I ran PBE+D3 calculations in CP2K for 7 sheets that contain selenium, and the table below gives the effective hole mass and band gap that came out of them. For the structures, I took the ones previously relaxed with PBE+D3(BJ).

\begin{tabular}{lrrr}
\hline
crystal & form & hole mass (mₑ) & band gap (eV) \\
\hline
Sb2Se3 & 2 layers & 0.72 & 0.73 \\
Bi2Sb2Te2Se3S & 2 layers & 0.82 & 0.62 \\
Ga3InSe4 & 2 layers & 1.84 & 1.24 \\
GaIn3Se4 & 2 layers & 2.10 & 1.06 \\
In6Se5S & 2 layers & 2.21 & 1.06 \\
GaSe & single layer & 2.99 & 2.02 \\
In2SeS & single layer & 3.96 & 1.75 \\
\hline
\end{tabular}

- No crystal in the table has a band gap above that of GaSe, which is 2.02 eV, or below that of Bi2Sb2Te2Se3S, which is 0.62 eV.
- The band gap and the effective hole mass broadly go together here, so that a larger band gap usually comes with a larger effective hole mass.
- Ga3InSe4 and In6Se5S go against the trend. With a band gap of 1.24 eV, Ga3InSe4 lies above In6Se5S at 1.06 eV, while its effective hole mass is smaller, at 1.84 mₑ against 2.21 mₑ.